Calculations with optB88-vdW in SIESTA 5.4.2 supplied the maximum gap near the Fermi level and maximum atomic spin moment shown here for 15 point defects in crystals that contain oxygen. Prior to these calculations, r2SCAN was used to relax the structures.

```
crystal,crystal structure,defect,max. gap near the Fermi level (eV),max. spin moment of an atom (μB)
YNbO4,P2/c,"W-doped, cell of 24 atoms",2.95,0.64
AlIn3O6,R3,"Hg-doped, cell of 40 atoms",1.39,0.12
Cd2SnO4,Pbam,"Sn vacancy, cell of 27 atoms",0.42,0.74
Na2MoO4,spinel,"Nb-doped, cell of 28 atoms",4.10,0.21
Na2MgC2O6,R-3,"B-doped, cell of 44 atoms",4.42,0.28
TiVO3,R3c,"O vacancy, cell of 39 atoms",0.29,2.19
BiFeO3,R3c,"Bi-on-Fe antisite, cell of 30 atoms",0.29,3.68
SrTiO3,I4/mcm,"Ba-doped, cell of 40 atoms",1.47,0.27
HfO2,Pca2_1,"Hf vacancy, cell of 23 atoms",3.83,0.85
ZrSiO4,I4_1/a,"In-doped, cell of 60 atoms",4.08,0.08
Ta2O5,Cmmm,25% Mo,1.21,0.68
BaNiO2,Cmcm,25% Al,0.58,0.37
Si3GeO8,C2,"B-doped, cell of 24 atoms",4.52,0.26
LiO,P6_3/mmc,"Fe-doped, cell of 72 atoms",0.55,2.97
BPO4,I-4,"Ge-doped, cell of 30 atoms",3.43,0.35
```

At 3.68 μB, the maximum atomic spin moment of the Bi-on-Fe antisite in BiFeO3 is the largest listed. In-doped ZrSiO4 sits at the other end with 0.08 μB. Crystals with a larger maximum gap near the Fermi level mostly have a smaller maximum atomic spin moment, though there are exceptions. B-doped Na2MgC2O6 and Hg-doped AlIn3O6 run against this tendency: B-doped Na2MgC2O6 has the larger maximum gap near the Fermi level of the two (4.42 eV against 1.39 eV), yet its maximum atomic spin moment is larger (0.28 μB against 0.12 μB).